## The band gaps of crystals that contain hafnium

Calculations with HSE06+D3(BJ) in VASP 6.6.1 give the band gaps of 8 crystals that contain hafnium, collected in the table. These calculations start from structures relaxed with r2SCAN+D3(BJ). The column of mean atomic mass is derived from the formula alone.

```json
[
  {"crystal": "HfTe2 (R-3m)", "band gap (eV)": 0.0, "mean atomic mass (u)": 145},
  {"crystal": "HfTiTe4 (P2/m)", "band gap (eV)": 0.0, "mean atomic mass (u)": 123},
  {"crystal": "HfTeSe (P2_1/m)", "band gap (eV)": 0.3, "mean atomic mass (u)": 128},
  {"crystal": "HfTiSe4 (P2/m)", "band gap (eV)": 0.5, "mean atomic mass (u)": 90},
  {"crystal": "HfSe2 (R-3m)", "band gap (eV)": 1.0, "mean atomic mass (u)": 112},
  {"crystal": "HfPtS4 (P-3m1)", "band gap (eV)": 1.4, "mean atomic mass (u)": 84},
  {"crystal": "ZrHfS4 (P-3m1)", "band gap (eV)": 1.7, "mean atomic mass (u)": 66},
  {"crystal": "HfS2 (R-3m)", "band gap (eV)": 1.8, "mean atomic mass (u)": 81}
]
```

Going down the group for the varied element, the band gap decreases at every step (HfS2 1.8 eV, HfSe2 1.0 eV, HfTe2 0.0 eV). In most cases, the band gap is smaller where the mean atomic mass is higher. Compared with HfTiTe4, HfTeSe has a higher mean atomic mass, 128 u against 123 u, and nevertheless a larger band gap, 0.3 eV against 0.0 eV. A mean band gap of 1.6 eV is found for the 3 crystals that contain sulfur, against 0.4 eV for all others.